# Calculated lattice parameter a and Young's modulus for crystals of the CsCl type

This record gives calculated lattice parameter a and Young's modulus for 9 crystals of the CsCl type. The calculations were run in UPET 0.3.1 with PET-OMAD-S.

| crystal | a (Å) | Young's modulus (GPa) |
|---|---|---|
| BaZn | 3.9966 | 37.9 |
| LiHg | 3.2525 | 43.8 |
| TiMo | 3.1262 | 50.7 |
| CaPd | 3.4672 | 50.8 |
| MgZr | 3.4821 | 76.7 |
| ZrZn | 3.2914 | 93.3 |
| ScNi | 3.1208 | 122.8 |
| AlPd | 3.0421 | 143.5 |
| GaRh | 2.9877 | 168.4 |

The lattice parameter a was largest for BaZn (3.9966 Å) and smallest for GaRh (2.9877 Å). In most cases, the crystals with the larger lattice parameter a showed the lower Young's modulus. The trend did not hold for MgZr compared with LiHg. Although MgZr had the larger lattice parameter a (3.4821 Å versus 3.2525 Å), its Young's modulus (76.7 GPa) was higher than that of LiHg (43.8 GPa). TiMo and ScNi had nearly the same lattice parameter a (3.1262 Å and 3.1208 Å) but clearly different Young's modulus: 50.7 GPa against 122.8 GPa.